The table below lists formation energy and volume per atom for 11 crystals that contain silver, calculated with PBEsol in VASP. Mean atomic mass is taken from the formula and is not an output of the calculations.

| crystal | mean atomic mass (u) | formation energy (eV/atom) | volume per atom (Å³) |
|---|---|---|---|
| Na3AgF4 (Pm-3m) | 31.6 | -2.235 | 13.3 |
| Ca3Ag3As2P (P-62m) | 69.4 | -0.805 | 20.2 |
| Li2Ag4O3 (P-3m1) | 54.8 | -0.486 | 12.5 |
| Ag2BrCl (R-3m) | 82.8 | -0.397 | 21.5 |
| Ga2CuAgSe4 (Aem2) | 78.3 | -0.393 | 23.1 |
| AlCuAgPt (F-43m) | 98.4 | -0.316 | 14.4 |
| La3ZnAg2 (P-3m1) | 116.3 | -0.236 | 26.1 |
| GaAgTe2 (Ima2) | 108.2 | -0.167 | 30.2 |
| In4Ag3Sn (P4mm) | 112.7 | 0.006 | 21.4 |
| In3Ag3Sn2 (Pmm2) | 113.2 | 0.054 | 22.4 |
| CuAgSn (P3m1) | 96.7 | 0.164 | 17.8 |

Crystals with a higher mean atomic mass mostly have a higher formation energy as well. La3ZnAg2 and CuAgSn run against this tendency. La3ZnAg2 has the higher mean atomic mass, 116.3 u against 96.7 u, yet its formation energy is lower: -0.236 eV/atom against 0.164 eV/atom. Mean formation energy is 0.075 eV/atom for the 3 crystals that contain tin and -0.629 eV/atom for the rest.